The table below lists the electron affinity, minimum direct gap and ionisation energy of 17 films that contain tin, calculated with HSE06@PBE in GPAW. Structural relaxation preceded these calculations and was performed with r2SCAN.

```
crystal          crystal structure              film  electron affinity (eV)  minimum direct gap (eV)  ionisation energy (eV)
GeSnO4(100)                P-42_1m             6.9 Å                     5.9                    3.424                     9.3
HfSnO4(100)                   Cmmm             6.8 Å                     5.5                    3.497                     8.9
SnSiO4(110)                 C222_1            15.3 Å                     5.2                    4.661                     9.6
SnO2(001)                    Fd-3m            11.2 Å                     4.9                    2.650                     7.5
SnS2(001)                    Fd-3m             7.9 Å                     4.7                    1.933                     6.6
Rb2SnBr6(111)                Fm-3m            18.4 Å                     4.7                    2.466                     7.1
PtSnSe(001)                  P2_13             6.4 Å                     4.6                    1.258                     5.6
SnPbTeSe(11-20)                R3m             6.6 Å                     3.8                    1.108                     4.7
BeCdSn2P4(100)                 I-4             8.5 Å                     3.7                    1.542                     5.1
Sn2TeSe(11-20)                R-3m             8.7 Å                     3.7                    1.142                     4.8
Cs2SnCl6(111)                Fm-3m            12.4 Å                     3.6                    4.212                     7.8
Si5Sn(010)                    Imm2  17.8 Å, H-capped                     3.5                    1.095                     4.5
Mg2SnS3(10-10)               P-3m1             6.6 Å                     3.3                    3.070                     6.2
SiSn(10-10)               wurtzite   3.7 Å, H-capped                     3.1                    2.083                     5.2
Si4GeSn(010)                  Imm2   6.0 Å, H-capped                     2.9                    1.587                     4.5
ZnSn2O3(100)                  C2/m             8.9 Å                     2.8                    2.934                     5.5
SrSnS2(010)                 P2_1/c            17.5 Å                     2.1                    2.213                     4.2
```

A crystal with a higher ionisation energy usually also has a larger minimum direct gap, with some exceptions. The comparison of PtSnSe(001) with SrSnS2(010) departs from the trend: the ionisation energy is 5.6 eV for PtSnSe(001) and 4.2 eV for SrSnS2(010), but the minimum direct gap is 1.258 eV and 2.213 eV, so PtSnSe(001) has the smaller value.